## Calculated elastic constant C33, elastic constant C44 and mean nearest-neighbour distance of crystals of space group P6/mmm

Below are the elastic constant C33, elastic constant C44 and mean nearest-neighbour distance of 11 crystals of space group P6/mmm, each obtained from a PET-OMAD-S calculation in UPET.

| crystal | C33 (GPa) | C44 (GPa) | mean nearest-neighbour distance (Å) |
|---|---|---|---|
| CaSi2 | 96.99 | 38 | 2.61 |
| BaLaAl2Si2 | 76.72 | 34 | 2.80 |
| Ti | 197.41 | 37 | 2.67 |
| WO3 | 567.76 | 57 | 1.90 |
| LiZn2 | 114.85 | 14 | 2.55 |
| ZrBe5 | 259.97 | 146 | 2.24 |
| LaGa2 | 75.71 | 43 | 2.74 |
| InNi | 215.45 | 40 | 2.61 |
| BaSrCd10 | 93.16 | 25 | 3.02 |
| SrZn5 | 126.65 | 43 | 2.70 |
| ZrHfBe10 | 256.58 | 147 | 2.23 |

In most cases, the mean nearest-neighbour distance is smaller where the elastic constant C33 is higher. Ti runs against this: its elastic constant C33 is higher than that of LiZn2 (197.41 GPa against 114.85 GPa), yet its mean nearest-neighbour distance is larger (2.67 Å against 2.55 Å). BaSrCd10 has the largest mean nearest-neighbour distance in the table (3.02 Å), and WO3 has the smallest mean nearest-neighbour distance (1.90 Å).